## Point defects in crystals that contain magnesium, maximum atomic spin moment and maximum gap near the Fermi level from calculation

Listed are 7 point defects in crystals that contain magnesium with their maximum atomic spin moment and maximum gap near the Fermi level, as calculated with PBE in Quantum ESPRESSO. The crystal structures were relaxed beforehand with r2SCAN.

| crystal | crystal structure | defect | max. spin moment of an atom (μB) | max. gap near the Fermi level (eV) |
|---|---|---|---|---|
| KMgF3 | cubic perovskite | F vacancy, cell of 39 atoms | 0.020 | 5.2 |
| Mg3CdF8 | P2/m | Mg vacancy (site 2 of 2), cell of 23 atoms | 0.371 | 4.7 |
| Mg2SiGeO6 | R3 | In-doped, cell of 40 atoms | 0.082 | 4.1 |
| Mg2TiGeO6 | R3 | Ga-doped, cell of 40 atoms | 0.098 | 3.3 |
| Mg3ZnO4 | Pm-3m | Zn vacancy, cell of 31 atoms | 0.134 | 3.2 |
| MgZnO2 | P3m1 | 8.33% N | 0.475 | 1.3 |
| MgSnN2 | R3m | C-doped, cell of 28 atoms | 0.471 | 0.2 |

A larger maximum atomic spin moment tends to go with a smaller maximum gap near the Fermi level. Although the maximum atomic spin moment of the Mg vacancy in Mg3CdF8 is larger than that of Ga-doped Mg2TiGeO6 (0.371 μB against 0.098 μB), its maximum gap near the Fermi level is larger (4.7 eV against 3.3 eV).